### Crystals that contain germanium compared by mean nearest-neighbour distance and band gap

For 19 crystals that contain germanium, we calculated the mean nearest-neighbour distance and band gap with MS-PBEl, using VASP. The results are collected in the table that follows. One column is different in kind: the mean atomic mass is simply worked out from the formula of each crystal.

```
crystal         structure  mean nearest-neighbour distance (Å)  band gap (eV)  mean atomic mass (u)
Cd2GeSnAs4            I-4                                2.537           0.00                    89
AuGe4                Ccce                                2.626           0.00                    97
Si3Ge                 R3m                                2.372           0.89                    39
ZrNiGe       half-Heusler                                2.534           0.71                    74
V6GeSn               Pm-3                                2.436           0.00                    62
Ni3Ge          Cu3Au type                                2.495           0.00                    62
W2Si3Ge              Amm2                                2.613           0.00                    87
HfGe2N4             I-42d                                1.888           2.72                    54
ZrTiNi2Ge2          P-4m2                                2.474           0.65                    67
Cd4Ge3SnAs8            C2                                2.521           0.00                    87
TaWSi2Ge2            Cmmm                                2.673           0.00                    94
Ge3SnO8              Immm                                1.907           1.48                    39
Si5Ge7                 Pm                                2.400           0.75                    54
Hf3TaSiGe            Aem2                                2.692           0.00                   136
MgGeAs2             I-42d                                2.501           1.01                    62
Ge3N4               I-43d                                1.850           2.07                    39
HfGe5N8               I-4                                1.861           1.62                    47
AgGeBO4               I-4                                1.654           1.98                    36
Mo2Si3Ge             Amm2                                2.606           0.00                    58
```

The largest mean nearest-neighbour distance belongs to Hf3TaSiGe (2.692 Å), while AgGeBO4 has the smallest (1.654 Å). The mean nearest-neighbour distance and the mean atomic mass are broadly linked, in that crystals with a larger mean nearest-neighbour distance mostly show a higher mean atomic mass.

One exception is Mo2Si3Ge. Its mean nearest-neighbour distance of 2.606 Å is larger than the 2.474 Å of ZrTiNi2Ge2, but its mean atomic mass, at 58 u, is lower than that of ZrTiNi2Ge2, at 67 u. Compare TaWSi2Ge2 and Hf3TaSiGe. Their mean nearest-neighbour distance hardly differs, at 2.673 Å and 2.692 Å, while their mean atomic mass is clearly apart, at 94 u and 136 u.